Effective hole mass, band gap, density and mean nearest-neighbour distance of crystals that contain lead

Table of effective hole mass, band gap, density and mean nearest-neighbour distance for 12 crystals that contain lead. The calculations were done in VASP with r2SCAN. One caveat: calculations of this type can't tell whether all of these crystals can be made, and some are only on paper.

```
crystal              hole mass (mₑ)  band gap (eV)  density (g/cm³)  mean nearest-neighbour distance (Å)
SnPbSb2Cl2O4 (Amm2)           1.201           2.18            6.263                                2.378
HfPbO3 (I4/m)                 1.174           2.81            8.549                                2.012
Sn2Pb2TeSeS2 (Pm)             0.129           0.33            6.705                                2.842
Pb4IBr7 (Cm)                  1.042           2.89            5.478                                3.052
MgZn2PbTe4 (P-4m2)            0.703           1.05            5.324                                2.748
PbBr2 (P4_2/mnm)              1.110           2.97            5.264                                3.030
Hf2SnPbO6 (Amm2)              0.602           2.71            9.139                                2.072
Ba4SnPb3S8 (P1)               0.737           1.70            5.204                                2.803
Ca2Pb2BiSbS (I4mm)            0.406           0.89            6.272                                2.859
ZnPb3Se2S2 (P3m1)             0.634           1.27            5.931                                2.654
CdPbSe2 (P-4m2)               0.670           1.06            5.807                                2.750
Zn5PbSe3S3 (Cm)               0.665           1.39            5.154                                2.396
```

- The effective hole mass of SnPbSb2Cl2O4 is largest in the table at 1.201 mₑ, while that of Sn2Pb2TeSeS2 is smallest at 0.129 mₑ.
- In most cases the crystal with the larger effective hole mass also has the larger band gap.
- MgZn2PbTe4 and Hf2SnPbO6 don't fit this. The effective hole mass of MgZn2PbTe4 is larger (0.703 mₑ vs. 0.602 mₑ), but its band gap of 1.05 eV is smaller than the 2.71 eV of Hf2SnPbO6.
- SnPbSb2Cl2O4 and Pb4IBr7 are another exception: SnPbSb2Cl2O4 has the larger effective hole mass (1.201 mₑ against 1.042 mₑ), yet its band gap is smaller than that of Pb4IBr7 (2.18 eV against 2.89 eV).
- Among the crystals, 5 contain sulfur. Their mean effective hole mass is 0.514 mₑ, against 0.929 mₑ for the remaining ones.